## Calculated formation energy and lattice parameter a for crystals of space group Fd-3m that contain carbon

We calculated the formation energy and lattice parameter a of 8 crystals of space group Fd-3m that contain carbon with SevenNet-0 in SevenNet 0.13.0. The table gives the values. The mean atomic mass in the table was not a result of the calculations but followed from the formula of each crystal.

| crystal | formation energy (eV/atom) | a (Å) | mean atomic mass (u) |
|---|---|---|---|
| V2C | -0.46 | 8.0635 | 38.0 |
| TiCrC2 | -0.44 | 8.3864 | 31.0 |
| Mo2C | -0.17 | 8.4885 | 68.0 |
| Ti2C | -0.72 | 8.6341 | 35.9 |
| Nb2C | -0.52 | 8.8336 | 65.9 |
| TaNbC2 | -0.59 | 8.9870 | 74.5 |
| Nb2CN | -0.77 | 8.9875 | 53.0 |
| Zr2CO | -1.76 | 9.3312 | 52.6 |

Mo2C gave the highest formation energy of all the crystals listed (-0.17 eV/atom), and Zr2CO gave the lowest formation energy (-1.76 eV/atom). The lattice parameter a and the formation energy mostly ran in opposite directions: crystals with a larger lattice parameter a generally showed a lower formation energy. The tendency did not hold for Mo2C and V2C. Although the lattice parameter a of Mo2C was larger (8.4885 Å, compared with 8.0635 Å), its formation energy came out higher (-0.17 eV/atom, compared with -0.46 eV/atom).